### Crystals that contain selenium, calculated minimum direct gaps

For 11 crystals that contain selenium, the minimum direct gaps below were calculated with HSE06@PBE using GPAW 26.7.0. The structures used here are those relaxed with PBE. The mean atomic mass is not calculated but follows from the formula.

| crystal | mean atomic mass (u) | minimum direct gap (eV) |
|---|---|---|
| Bi2Sb2Te5Se (Pm) | 137.8 | 0.84 |
| Cs2Se (P2_1/c) | 114.9 | 2.67 |
| Ag6BiSbSe6 (R3) | 103.7 | 1.94 |
| CsAlTeSe (Fmmm) | 91.6 | 3.01 |
| ZnCd3Se4 (P-43m) | 89.8 | 1.43 |
| Mg3PbTe2Se2 (Pm) | 86.7 | 2.35 |
| Na2Bi2SeS3 (Imm2) | 79.9 | 1.24 |
| KNbSe3 (R3m) | 73.8 | 1.65 |
| BaLi2SnSe4 (I-42m) | 73.2 | 2.49 |
| Zn3CdSe2S2 (P3m1) | 66.3 | 1.59 |
| Ca2SeS (P-6m2) | 47.8 | 3.64 |

The minimum direct gap is largest for Ca2SeS and smallest for Bi2Sb2Te5Se, at 3.64 eV and 0.84 eV. No clear link between minimum direct gap and mean atomic mass appears here. Whether each of these crystals can be made is not settled by such calculations, and some are known only on paper.